## Calculated outward shift of the neighbours and maximum shift of a host atom for silicon vacancies

The values in this table are outward shift of the neighbours and maximum shift of a host atom for 9 silicon vacancies, calculated in LAMMPS at the Tersoff level.

```
crystal	crystal structure	defect	mean outward shift of neighbours (Å)	max. shift of a host atom (Å)
SiGe2	C2/m	Si vacancy (next to 2 Ge and 2 Si), cell of 35 atoms	-0.59	2.434
Si7Ge	Pm	Si vacancy (site 4 of 7), cell of 31 atoms	-0.46	1.146
Si3Ge4	R3m	Si vacancy (site 5 of 6), cell of 41 atoms	-0.46	1.153
Si5C	P-6m2	Si vacancy (site 4 of 5), cell of 35 atoms	-0.30	0.492
Si2Ge	C2/m	Si vacancy (next to 2 Ge and 2 Si), −3% biaxial strain in the (001) plane, cell of 35 atoms	-0.17	0.585
Si3C	P-4m2	Si vacancy (next to 4 Si), cell of 31 atoms	0.00	0.100
Si5Ge7	Cm	Si vacancy (site 1 of 5), cell of 35 atoms	0.13	0.175
Si6Ge	R3m	Si vacancy (site 1 of 12), cell of 41 atoms	0.15	0.257
Si9Ge5	Cm	Si vacancy (site 6 of 9), cell of 27 atoms	0.15	0.213
```

Crystals with a larger outward shift of the neighbours tend to have a smaller maximum shift of a host atom, though this is a tendency rather than a strict rule. The Si vacancy in Si6Ge and the Si vacancy in Si3C are a case where the trend breaks. Although the Si vacancy in Si6Ge has the larger outward shift of the neighbours, at 0.15 Å versus 0.00 Å, its maximum shift of a host atom is larger, at 0.257 Å versus 0.100 Å. Looking at the maximum shift of a host atom, the range runs from 0.100 Å for the Si vacancy in Si3C up to 2.434 Å for the Si vacancy in SiGe2.